# Properties of films with (010) faces: ionisation energy, electron affinity and band gap

The table below gives the ionisation energy, electron affinity and band gap of 9 films with (010) faces, all calculated with LDA in Quantum ESPRESSO. All structures used here had first been relaxed with PBE.

```
crystal,crystal structure,film,ionisation energy (eV),electron affinity (eV),band gap (eV)
CaF2(010),–,"8 Å, F at the surface",8.32,2.84,5.5
Ca2ClF3(010),–,"8 Å, Cl at the surface",7.01,3.90,3.1
Ca2HF3(010),–,"8 Å, H at the surface",5.55,2.69,2.9
Ca2BrF3(010),–,"8 Å, Br at the surface",6.15,4.08,2.1
HfO2(010),P2_1/c,10.4 Å,4.01,2.14,1.9
ScAl2InO6(010),P2_1/c,10.3 Å,6.44,4.79,1.6
SiO2(010),–,"9 Å, O at the surface",6.93,5.35,1.6
ZnCd2Te2S(010),Cm,8.8 Å,5.74,4.32,1.4
Ta2O5(010),–,"13 Å, O at the surface",5.97,5.09,0.9
```

The electron affinity is largest for SiO2(010) and smallest for HfO2(010), the two values being 5.35 eV and 2.14 eV. A larger electron affinity generally goes with a smaller band gap in this table, with some exceptions.

Compared with HfO2(010), Ca2ClF3(010) has the larger electron affinity (3.90 eV against 2.14 eV) and yet the larger band gap (3.1 eV against 1.9 eV). Among the entries, 4 crystals contain calcium. Their mean electron affinity is 3.38 eV, while that of the others is 4.34 eV.